## Computed band gap, ionisation energy and surface energy for films that contain oxygen

Each of the 12 films that contain oxygen in the table was calculated with PBE using GPAW, and the columns give their band gap, ionisation energy and surface energy.

```
crystal        crystal structure    film  band gap (eV)  ionisation energy (eV)  surface energy (J/m²)
Cu3AgO2(0001)               R-3m   6.1 Å           1.00                     5.5                   0.18
CaWO4(001)                I4_1/a   5.8 Å           4.23                     7.5                   0.38
TiO2(100)               I4_1/amd   3.8 Å           2.65                     7.4                   0.46
Nb2O5(100)                  C2/m  12.9 Å           1.60                     5.9                   0.63
ScAsO4(110)             I4_1/amd   7.2 Å           3.14                     7.8                   0.69
TaAlO4(001)                 C2/m  12.4 Å           3.87                     6.8                   0.71
Cu2O(111)                  Pn-3m   5.0 Å           0.74                     5.2                   0.73
InCuO2(11-20)           P6_3/mmc   5.0 Å           0.27                     4.7                   0.84
MgSiO3(11-20)                R3c   7.3 Å           3.53                     6.7                   0.98
TaNO(001)                   C2/m  12.9 Å           1.67                     6.0                   1.07
HfO2(100)               P4_2/mnm   7.3 Å           3.75                     7.6                   1.28
ZrTiO4(001)                 P2_1  10.3 Å           2.67                     4.3                   2.10
```

Of the crystals listed, CaWO4(001) has the largest band gap, 4.23 eV, and InCuO2(11-20) the smallest, 0.27 eV. Crystals with a larger band gap tend to have a higher ionisation energy as well, although the trend is not without exceptions.

The trend does not hold for TaAlO4(001) and ScAsO4(110). With 3.87 eV, TaAlO4(001) has the larger band gap (against 3.14 eV for ScAsO4(110)), but its ionisation energy is lower: 6.8 eV against 7.8 eV. Averaged over the 3 crystals that contain copper, the band gap is 0.67 eV. For the remaining crystals the mean is 3.01 eV. With 2.65 eV and 2.67 eV, TiO2(100) and ZrTiO4(001) are close in band gap, yet their ionisation energy is 7.4 eV and 4.3 eV respectively.